### Films that contain oxygen: band gap, ionisation energy and mean nearest-neighbour distance

We calculate the band gap, ionisation energy and mean nearest-neighbour distance of 11 films that contain oxygen with HSE06, using the unnamed code, and collect the results below.

\begin{tabular}{lrrrrr}
\hline
crystal & crystal structure & film & band gap (eV) & ionisation energy (eV) & mean nearest-neighbour distance (Å) \\
\hline
Ca2SnO4(100) & Pbam & 8.6 Å & 2.949 & 6.5 & 2.118 \\
Sr3Al2O6(101) & I4/mmm & 11.0 Å & 3.668 & 5.4 & 2.019 \\
SrNiO3(10-10) & P6\_3mc & 9.3 Å & 3.184 & 5.4 & 1.984 \\
AlAgO2(10-10) & P6\_3/mmc & 7.5 Å & 2.432 & 5.8 & 1.928 \\
AlCuO2(10-10) & P6\_3/mmc & 7.4 Å & 2.760 & 5.4 & 1.849 \\
HfGeO4(101) & I4\_1/a & 13.2 Å & 5.144 & 7.3 & 1.815 \\
SrO2(100) & Cmcm & 7.7 Å & 3.880 & 5.1 & 1.801 \\
ScVO4(101) & I4\_1/a & 13.2 Å & 4.214 & 7.6 & 1.767 \\
MgVO3(110) & Cmcm & 4.7 Å & 3.697 & 6.0 & 1.729 \\
CaO2(010) & C2/c & 3.5 Å & 4.561 & 6.2 & 1.719 \\
BeO(101) & P4\_2/mnm & 9.3 Å & 7.157 & 8.4 & 1.559 \\
\hline
\end{tabular}

At 2.118 Å, the mean nearest-neighbour distance of Ca2SnO4(100) is the largest in the set. BeO(101) has the smallest, 1.559 Å. A larger mean nearest-neighbour distance usually goes with a smaller band gap in this set. One exception is Sr3Al2O6(101) compared with AlCuO2(10-10). Its mean nearest-neighbour distance is larger (2.019 Å against 1.849 Å), while its band gap is larger (3.668 eV against 2.760 eV).